# Crystals that contain strontium: degree of spin polarisation near the Fermi level and net spin moment per atom

Here are 21 crystals that contain strontium, and for each one we've got the degree of spin polarisation near the Fermi level and net spin moment per atom, computed with PBEsol using Quantum ESPRESSO 7.5.

| crystal | degree of spin polarisation (%) | net moment per atom (μB) |
|---|---|---|
| SrZrRu2O6 (Fm-3m) | 53 | 0.17 |
| Sr2HgOsO6 (Fm-3m) | 99 | 0.20 |
| SrCoO3 (cubic perovskite) | 74 | 0.50 |
| SrLaFe2O6 (P4/mmm) | 46 | 0.64 |
| SrTi3O6 (P4/mmm) | 73 | 0.18 |
| Sr2CrFeSe6 (Fm-3m) | 18 | 0.62 |
| SrRuS3 (Imma) | 21 | 0.32 |
| SrCo2As2 (I4/mmm) | 28 | 0.19 |
| SrCaCr2O5 (Pmmm) | 88 | 0.53 |
| Sr2CoNiO6 (P4/mmm) | 76 | 0.37 |
| Ba2SrIrO6 (Fm-3m) | 31 | 0.28 |
| Sr2CrWO6 (Fm-3m) | 100 | 0.20 |
| BaSrRuO4 (I4mm) | 12 | 0.08 |
| Sr2CrCoO6 (P4/mmm) | 32 | 0.32 |
| SrCaVO4 (I4mm) | 82 | 0.12 |
| SrMnAuAs2 (I-4m2) | 52 | 0.80 |
| Sr2HfCrO6 (P4/mmm) | 100 | 0.20 |
| Sr2CoWO6 (Fm-3m) | 100 | 0.30 |
| Sr2FeMoS6 (Fm-3m) | 3 | 0.34 |
| Sr2CaFeO4 (Pmmm) | 27 | 0.43 |
| Sr2CdOsO6 (Fm-3m) | 96 | 0.20 |

There's no obvious trend connecting degree of spin polarisation near the Fermi level with net spin moment per atom in these data. The 16 crystals that contain oxygen have a mean degree of spin polarisation near the Fermi level of 68 %, the rest 24 %.